Calculations with r2SCAN in VASP supply the bulk modulus and lattice parameter c of 8 crystals of space group Pmm2, and these values make up the table below.

```
crystal,bulk modulus (GPa),c (Å)
In4Sb3P,48,6.378
AlGaIn2Sb4,50,6.366
In4As3P,61,6.046
Al4SbAs3,70,5.797
AlGaSbN,61,5.780
Al4As3P,80,5.618
Ga4As3P,77,5.604
AlGaPN,128,4.900
```

The bulk modulus is highest for AlGaPN, which reaches 128 GPa, and lowest for In4Sb3P, which has 48 GPa. A larger lattice parameter c is generally accompanied by a lower bulk modulus in this table. The tendency does not hold in every case. Compare Al4SbAs3 and AlGaSbN: the former has the larger lattice parameter c (5.797 Å against 5.780 Å), but its bulk modulus is higher (70 GPa against 61 GPa). It should be borne in mind that calculations of this kind do not show whether all of these crystals can be made. Some of them exist only on paper.